Calculations with PET-OMat-S in UPET gave the mean nearest-neighbour distance and shear modulus of the 17 crystals that contain silicon listed here.

```
crystal             mean nearest-neighbour distance (Å)  shear modulus (GPa)
TiNi2PtSi8 (Cmmm)                                 2.388                   48
Si3C (Fmm2)                                       1.946                   55
Co6MoSi6 (P6/mmm)                                 2.358                  136
Pd3IrSi4 (Pm)                                     2.430                   67
Co2PtRuSi4 (Pm)                                   2.330                   93
Ti3VSi8 (Cm)                                      2.488                   91
CoNiPt6Si4Ge4 (Cm)                                2.410                   56
Ni4PtSi2Ge (Pmm2)                                 2.379                   45
Si3Ge2Pb3C4 (Cm)                                  2.092                   28
Mn2CoNiSi2 (P-3m1)                                2.363                   79
Ru6SiGe2 (P-6)                                    2.434                   62
Co2Ni4PtIrSi8 (Pm)                                2.319                   75
YTi2Si2 (P-3m1)                                   2.630                   29
CoPt3Si2Ge2 (Pm)                                  2.406                   62
Ir4Si3Ge (R3)                                     2.479                   75
Ti2TaNbSi8 (C222)                                 2.550                  116
Si5Sn2C3 (Cm)                                     2.032                   45
```

- Of the crystals listed, YTi2Si2 had the largest mean nearest-neighbour distance, 2.630 Å, and Si3C had the smallest mean nearest-neighbour distance, 1.946 Å.
- The mean nearest-neighbour distance of a crystal here gave no useful indication of its shear modulus.
- The mean nearest-neighbour distance was almost equal for Co6MoSi6 (2.358 Å) and Ni4PtSi2Ge (2.379 Å), whereas the shear modulus was distinctly different (136 GPa and 45 GPa).